The table lists the mean nearest-neighbour distance, maximum zone-centre phonon frequency without LO shift and density of 7 crystals that contain gallium. All values were calculated with r2SCAN+rVV10 in the unnamed plane-wave code.

| crystal | structure | mean nearest-neighbour distance (Å) | max. phonon at Γ, no LO shift (cm⁻¹) | density (g/cm³) |
|---|---|---|---|---|
| Ga3BiTe2Se4 | Cm | 2.522 | 288.61 | 6.0 |
| GaAsP2Te6 | R3 | 2.537 | 409.28 | 5.3 |
| GaInTe2 | P6_3mc | 2.683 | 248.49 | 5.5 |
| GaIn2Sb2As | P3m1 | 2.648 | 216.13 | 5.6 |
| Ga3InSe4 | P3m1 | 2.497 | 303.37 | 5.2 |
| GaInN2 | P3m1 | 1.990 | 669.22 | 6.6 |
| YGaP2 | P3m1 | 2.454 | 353.90 | 3.6 |

There is an inverse tendency between mean nearest-neighbour distance and maximum zone-centre phonon frequency without LO shift. Crystals with a larger mean nearest-neighbour distance mostly show a lower maximum zone-centre phonon frequency without LO shift. Compare GaAsP2Te6 with Ga3InSe4. The mean nearest-neighbour distance is 2.537 Å for GaAsP2Te6 and 2.497 Å for Ga3InSe4. The maximum zone-centre phonon frequency without LO shift, however, is 409.28 cm⁻¹ for GaAsP2Te6 and 303.37 cm⁻¹ for Ga3InSe4, so that of GaAsP2Te6 is higher. Of all crystals listed, GaInTe2 has the largest mean nearest-neighbour distance (2.683 Å). GaInN2 has the smallest mean nearest-neighbour distance (1.990 Å).